### Table of outward shift of the neighbours, gap between filled and empty levels, defect formation energy and maximum shift of a host atom for point defects in crystals that contain arsenic

Below are outward shift of the neighbours, gap between filled and empty levels, defect formation energy and maximum shift of a host atom of 6 point defects in crystals that contain arsenic. We calculated them with GPAW 26.7.0 at the PBE+D3(BJ) level.

```
crystal    crystal structure                                                                defect  mean outward shift of neighbours (Å)  gap between filled and empty levels (eV)  defect formation energy (eV)  max. shift of a host atom (Å)
AlGa2AsP2               P3m1            Al-on-Ga antisite (next to 3 As and 1 P), cell of 24 atoms                                 −0.01                                      1.37                          −0.3                           0.02
Al2AsP                 P-4m2                                    P-on-As antisite, cell of 32 atoms                                 −0.06                                      1.25                          −0.4                           0.06
As2S3                   C2/m                             S vacancy (site 3 of 3), cell of 29 atoms                                 −0.11                                      0.71                           1.1                           0.34
AlGaInAs3               P3m1                                   Al-on-Ga antisite, cell of 24 atoms                                 −0.01                                      0.34                          −0.2                           0.02
As2Se3                  C2/m                            Se vacancy (site 2 of 3), cell of 29 atoms                                  0.04                                      0.31                           1.2                           0.49
TiAsCl                  P3m1  Ti vacancy, +1% biaxial strain in the (0001) plane, cell of 26 atoms                                 −0.15                                      0.14                           2.9                           1.14
```

The defect formation energy ranges from −0.4 eV for the P-on-As antisite in Al2AsP to 2.9 eV for the Ti vacancy in TiAsCl. Crystals with a larger gap between filled and empty levels mostly have a lower defect formation energy.

An example against the trend: the Al-on-Ga antisite in AlGa2AsP2 has a gap between filled and empty levels of 1.37 eV, the P-on-As antisite in Al2AsP one of 1.25 eV. The defect formation energy of the Al-on-Ga antisite in AlGa2AsP2 is −0.3 eV, which is higher than −0.4 eV for the P-on-As antisite in Al2AsP. The mean defect formation energy is −0.3 eV for the 3 crystals that contain aluminium. It is 1.7 eV for all other entries.

Defect energies are given for atoms exchanged with the pure elements. The defects themselves are neutral.